### Formation energies of crystals of two elements

Here we give the formation energies of 13 crystals of two elements. The values come from HSE06 calculations in the unnamed code. The calculations do not give the mean atomic mass. We obtain it from the formula.

| crystal | structure | mean atomic mass (u) | formation energy (eV/atom) |
|---|---|---|---|
| NaCl | zinc blende | 29 | -1.869 |
| LiH | CsCl type | 4 | -0.208 |
| CoGa | CsCl type | 64 | -0.117 |
| Be5Au | F-43m | 40 | -0.097 |
| CaO | CsCl type | 28 | -2.500 |
| LiH | zinc blende | 4 | -0.400 |
| TaC | rock salt | 96 | -0.720 |
| TiCo | CsCl type | 53 | -0.097 |
| BaO | zinc blende | 77 | -2.503 |
| PbTe | zinc blende | 167 | -0.245 |
| BaO | CsCl type | 77 | -2.238 |
| NiSi2 | fluorite | 38 | -0.357 |
| SrTe | CsCl type | 108 | -1.698 |

Of the crystals here, 3 contain oxygen. For them the mean formation energy is -2.414 eV/atom, against -0.581 eV/atom for the others. Knowing the formation energy of a crystal here does not tell us much about its mean atomic mass.